# Crystals that contain nitrogen: calculated static permittivity, minimum optical phonon frequency and effective electron mass

The values in the table below are the static permittivity, minimum optical phonon frequency and effective electron mass of 13 crystals that contain nitrogen, calculated with LDA using VASP.

| crystal | structure | static relative permittivity | min. optical phonon at Γ (cm⁻¹) | electron mass (mₑ) |
|---|---|---|---|---|
| Sc2AlInN4 | P2/m | 47.76 | 151 | 0.486 |
| InAlN2 | R-3m | 27.23 | 188 | 0.337 |
| BN | wurtzite | 6.66 | 475 | 0.407 |
| P3N5 | Imm2 | 10.37 | 261 | 0.856 |
| ScAlInN3 | P3m1 | 32.35 | 135 | 0.524 |
| Zr2SN2 | P6_3/mmc | 21.75 | 77 | 0.422 |
| ScInN2 | P3m1 | 12.69 | 123 | 0.215 |
| SiGeSnN4 | P2_1/m | 10.70 | 83 | 0.302 |
| Sc2Al3GaN6 | P3m1 | 31.04 | 105 | 0.474 |
| AgPN2 | I-42d | 11.16 | 99 | 0.497 |
| Li2CN2 | I4/mmm | 4.99 | 294 | 0.698 |
| ScAlN2 | R-3m | 30.56 | 224 | 0.325 |
| SiGe5N8 | I-4 | 11.24 | 157 | 0.281 |

In this set of crystals, knowing the minimum optical phonon frequency tells you little about the effective electron mass. The effective electron mass ranges from 0.215 mₑ for ScInN2 up to 0.856 mₑ for P3N5.